# Maximum atomic spin moment and density of states near the Fermi level calculated for cobalt-doped crystals

Using the unnamed code with r2SCAN+rVV10, we computed the maximum atomic spin moment and density of states near the Fermi level of 6 cobalt-doped crystals. The results are listed in the table. Before these calculations, all structures had been relaxed with r2SCAN.

\begin{tabular}{lrrrr}
\hline
crystal & crystal structure & defect & max. spin moment of an atom (μB) & DOS within 0.4 eV of the Fermi level (states/eV per atom) \\
\hline
MnPt8 & I4/mmm & Co-doped, cell of 27 atoms & 4.098 & 0.96 \\
Fe6Si & R-3m & Co-doped, cell of 28 atoms & 2.736 & 0.58 \\
AlFe3 & Fm-3m & Co-doped, cell of 32 atoms & 2.703 & 0.75 \\
Ag3Pt & Cu3Au type & Co-doped, cell of 32 atoms & 2.043 & 0.28 \\
AlCu3Pt4 & I4/mmm & Co-doped, cell of 32 atoms & 2.004 & 0.40 \\
FeGe2 & I4/mcm & Co-doped, cell of 24 atoms & 1.990 & 0.43 \\
\hline
\end{tabular}

At the top end, the density of states near the Fermi level of Co-doped MnPt8 was 0.96 states/eV per atom. At the bottom end was Co-doped Ag3Pt, with a density of states near the Fermi level of 0.28 states/eV per atom. I found that a larger maximum atomic spin moment usually went together with a higher density of states near the Fermi level. This did not hold for Co-doped Ag3Pt and Co-doped FeGe2. The maximum atomic spin moment of Co-doped Ag3Pt was larger, 2.043 μB against 1.990 μB, yet its density of states near the Fermi level was lower, 0.28 states/eV per atom against 0.43 states/eV per atom.